Calculations with LDA in the unnamed code provided the bulk moduli of 10 crystals of space group I4/mmm, which are summarized in the table below. Only the mean atomic mass is not a calculated quantity here. It is fixed by the formula.

```
crystal,mean atomic mass (u),bulk modulus (GPa)
ZrH2,31,144
Mg2Rh,51,64
RuAl2,52,187
Ti2Cu,53,148
As,75,80
MoTc3,97,323
HgF,110,47
ZrAu2,162,179
CuAu3,164,192
HoAu2,186,114
```

The highest bulk modulus in the table belongs to MoTc3, at 323 GPa, and the lowest to HgF, at 47 GPa. For these crystals, knowing the mean atomic mass says little about the bulk modulus.